For 8 crystals that contain selenium, we calculated the band gap and volume per atom with vdW-DF-cx, using SIESTA 5.4.2. The results are collected in the table below.

| crystal | structure | band gap (eV) | volume per atom (Å³) |
|---|---|---|---|
| P2SeO2 | I4/mmm | 0.0 | 12.84 |
| Hf4Te3Se3S2 | P3m1 | 0.0 | 25.27 |
| NbMoSe4 | Cm | 0.0 | 20.99 |
| Ca3SeO2 | I4/mmm | 2.3 | 18.35 |
| Na5InSe4 | P2_1/m | 1.5 | 26.67 |
| ZrHfSe2O2 | Pmm2 | 0.7 | 19.72 |
| Bi2SeO2 | I4/mmm | 0.4 | 18.99 |
| GeSnSe2 | Cm | 0.2 | 25.41 |

Within this table, the band gap and the volume per atom show no clear relation.